Results for crystals of two elements: mean nearest-neighbour distance, density of states near the Fermi level, Fermi velocity and formation energy

The mean nearest-neighbour distance, density of states near the Fermi level, Fermi velocity and formation energy of 8 crystals of two elements were computed in SIESTA 5.4.2 at the vdW-DF-cx level and are listed here.

```
crystal,structure,mean nearest-neighbour distance (Å),DOS within 0.2 eV of the Fermi level (states/eV per atom),mean Fermi velocity (×10⁵ m/s),formation energy (eV/atom)
FeNi3,Cu3Au type,2.47,0.7,2.96,-0.09
RuMo,P-3m1,2.67,0.9,4.43,0.12
PtO2,fluorite,2.17,0.5,4.94,-0.37
NaSi,rock salt,2.94,0.8,6.33,0.87
HfRu,CsCl type,2.79,0.2,7.15,-0.78
InSe,NiAs type,2.96,0.3,7.60,-0.47
CuSe,rock salt,2.57,0.5,8.00,-0.01
NbMo2,Fmmm,2.71,0.5,8.04,-0.08
```

The highest formation energy in the table belongs to NaSi, at 0.87 eV/atom, and the lowest to HfRu, at -0.78 eV/atom. Crystals with a higher density of states near the Fermi level mostly have a higher formation energy as well. Compare FeNi3 with CuSe: the density of states near the Fermi level is 0.7 states/eV per atom against 0.5 states/eV per atom, while the formation energy is -0.09 eV/atom against -0.01 eV/atom, so FeNi3 has the lower formation energy despite the higher density of states near the Fermi level.